Crystals that contain antimony, calculated minimum optical phonon frequency, Debye temperature, volume per atom and density

The table lists the minimum optical phonon frequency, Debye temperature, volume per atom and density of 15 crystals that contain antimony, calculated with MACE-MPA-0 in MACE.

```
crystal      structure  min. optical phonon at Γ (cm⁻¹)  elastic Debye temperature (K)  volume per atom (Å³)  density (g/cm³)
Sc5NiSb3      P6_3/mcm                              -38                          309.5                21.265            5.629
Hg3Sb2P4         P-43m                               17                          131.8                26.597            6.723
GaIn5SbAs5        P3m1                               26                          214.2                29.732            5.307
SrIn2SbP        P6_3mc                               28                          208.3                30.966            5.041
GaIn3Sb2As2       P3m1                               31                          203.7                31.543            5.314
SnSb7              R3m                               44                          133.5                32.259            6.248
GaIn3SbAs3        Pmm2                               47                          213.1                29.729            5.311
GaInSbN            R3m                               60                          220.3                22.224            5.983
Al4SbAs3          Amm2                               61                          323.4                24.730            3.814
In2Ni2SnSb       P-4m2                               64                          239.1                20.572            7.904
Ni12Sn3Sb         Pmm2                               67                          340.2                12.900            9.511
Al2Ga2SbN3          Pm                               68                          361.1                14.945            4.961
InNi2AgSb         P3m1                               78                          273.3                17.549            8.740
NbGa2SbO8           Cm                               87                          466.8                12.931            5.159
Ni4Sb3S5            R3                               95                          350.1                17.081            6.160
```

As a rule, a higher Debye temperature goes with a smaller volume per atom, though not in every case. Compare SrIn2SbP with Hg3Sb2P4: Debye temperature 208.3 K against 131.8 K, volume per atom 30.966 Å³ against 26.597 Å³. The Debye temperature of SrIn2SbP is higher, yet its volume per atom is larger. Of all entries, NbGa2SbO8 has the highest Debye temperature, at 466.8 K, and Hg3Sb2P4 the lowest, at 131.8 K.

Negative entries in the phonon table denote imaginary frequencies. An imaginary frequency shows that the structure is not stable in this form.